A survey of mean nearest-neighbour distance, formation energy and bulk modulus in crystals that contain selenium

The table summarizes PBE results from the unnamed code for the mean nearest-neighbour distance, formation energy and bulk modulus of 16 crystals that contain selenium.

| crystal | structure | mean nearest-neighbour distance (Å) | formation energy (eV/atom) | bulk modulus (GPa) |
|---|---|---|---|---|
| Sc4Se3S | Pm-3m | 2.7076 | −1.65 | 86 |
| K3PSe2S2 | Fmm2 | 2.5250 | −0.93 | 16 |
| MgCd2Se2S | I-4m2 | 2.5873 | −0.84 | 47 |
| LiSbSe2 | P2_1/m | 2.6585 | −0.62 | 24 |
| AlAgSeS | R3m | 2.3394 | −0.56 | 47 |
| Cd2TeSe | P-4m2 | 2.7447 | −0.53 | 39 |
| SnPb3Se2S2 | Pmmm | 3.0249 | −0.51 | 50 |
| Zn4CdHg3Se8 | R3m | 2.5382 | −0.48 | 48 |
| Sn2PbTe2Se | P3m1 | 3.1111 | −0.37 | 31 |
| Sn4TeSe3 | Pm-3m | 3.0751 | −0.37 | 48 |
| Zn2Hg2TeSe2S | R3m | 2.5348 | −0.36 | 46 |
| ZnPb2Te2Se | P-3m1 | 3.0148 | −0.36 | 45 |
| TaWSe8 | P422 | 2.6409 | −0.34 | 48 |
| ZnHg2Se3 | C2 | 2.5117 | −0.31 | 15 |
| CdAg2GeSe4 | I-42m | 2.5199 | −0.31 | 47 |
| CdHg5Se6 | Pm | 2.7020 | −0.28 | 43 |

No obvious connection between the bulk modulus and the formation energy emerges from these values. The 6 crystals that contain sulfur have a mean formation energy of −0.81 eV/atom, compared with −0.40 eV/atom for the rest. Among these crystals, CdHg5Se6 has the highest formation energy at −0.28 eV/atom, while Sc4Se3S has the lowest at −1.65 eV/atom. As with any such study, the calculations do not show which of these crystals can be made, and some of them have only ever existed on paper.